# Computed values: distance to the site's neighbours, substitution energy and change in volume per atom of point defects in crystals that contain sulfur

In this example, VASP and PBEsol were used to calculate the distance to the site's neighbours, substitution energy and change in volume per atom for 8 point defects in crystals that contain sulfur, and the results are collected in the table below.

| crystal | crystal structure | defect | mean distance to neighbours (Å) | substitution energy (eV) | change in volume (%) |
|---|---|---|---|---|---|
| Nb2CS | P6_3/mmc | O-doped, cell of 32 atoms | 2.3974 | -0.991 | -0.379 |
| AlTlS2 | P6_3/mmc | Mn-doped, cell of 32 atoms | 2.4088 | 1.555 | -0.267 |
| ZnHgSeS | Pmm2 | Cu-doped, cell of 32 atoms | 2.3387 | 0.309 | -2.603 |
| Zn3Al2S6 | R3 | Cl-doped, cell of 33 atoms | 2.3949 | 1.459 | 1.858 |
| Pb5Se4S | R-3m | Ga-doped, cell of 30 atoms | 2.8491 | 0.868 | -2.117 |
| MgSc2S4 | spinel | Ti-doped, cell of 28 atoms | 2.4735 | 1.707 | -1.333 |
| GaIn3S6 | R3 | Ge-doped, cell of 30 atoms | 2.5522 | 1.191 | -0.761 |
| NaInS2 | R-3m | Cl-doped, cell of 28 atoms | 2.8650 | -0.042 | 1.242 |

Within this table, knowing the distance to the site's neighbours of a crystal does not help to predict its change in volume per atom in any clear way. Even with almost the same distance to the site's neighbours, 2.4088 Å for Mn-doped AlTlS2 and 2.3949 Å for Cl-doped Zn3Al2S6, these two crystals differ clearly in change in volume per atom, at -0.267 % and 1.858 %. All defects here are neutral. Their energies refer to atoms exchanged with the pure elements.